Calculations with PBEsol in Quantum ESPRESSO 7.5 gave lattice parameter a and Fermi velocity for 9 crystals of space group Imm2. The table collects the results. No calculation enters the mean atomic mass. It is fixed by the composition.

```
crystal	mean atomic mass (u)	a (Å)	mean Fermi velocity (×10⁵ m/s)
TaNbCS	79.48	3.040	3.366
Ag3Sn	110.58	3.035	10.386
Nb2CN	52.96	3.023	3.470
TiTaN2	64.21	2.900	2.565
WMoN2	76.95	2.844	5.921
FeCoPt	103.29	2.637	2.833
FeCoPd	73.73	2.633	2.632
CoNiRu	72.90	2.553	2.542
FeCoNi	57.82	2.444	2.559
```

The Fermi velocity and the lattice parameter a tend to rise together in this table. Compare WMoN2 with TaNbCS. The Fermi velocity of WMoN2 is higher: 5.921 ×10⁵ m/s against 3.366 ×10⁵ m/s. The lattice parameter a of WMoN2 is smaller: 2.844 Å against 3.040 Å. One element moves down its group in FeCoNi 2.559 ×10⁵ m/s, FeCoPd 2.632 ×10⁵ m/s, FeCoPt 2.833 ×10⁵ m/s. The Fermi velocity climbs at every step. In the table, 4 crystals contain cobalt. Their mean Fermi velocity is 2.642 ×10⁵ m/s, against 5.142 ×10⁵ m/s for the rest.